# Lattice parameters a of crystals of space group P4/mmm that contain gold: calculated values

This table holds calculated lattice parameters a for 7 crystals of space group P4/mmm that contain gold. The calculations used AM05 and were run in VASP. I did not calculate the mean atomic mass. It comes directly from the chemical formula.

| crystal | mean atomic mass (u) | a (Å) |
|---|---|---|
| AgAu | 152 | 2.8515 |
| AuPd | 152 | 2.8101 |
| In2Au | 142 | 3.2628 |
| CuAu | 130 | 2.7757 |
| Y3Zn2Au | 99 | 3.5391 |
| TiAu2MoO6 | 63 | 3.8773 |
| K2FeAuH6 | 34 | 3.5836 |

Crystals with a higher mean atomic mass mostly have a smaller lattice parameter a. AgAu does not follow this: its mean atomic mass is higher than that of CuAu (152 u against 130 u), yet its lattice parameter a is larger (2.8515 Å against 2.7757 Å). In this set, TiAu2MoO6 has the largest lattice parameter a and CuAu the smallest lattice parameter a, with values of 3.8773 Å and 2.7757 Å.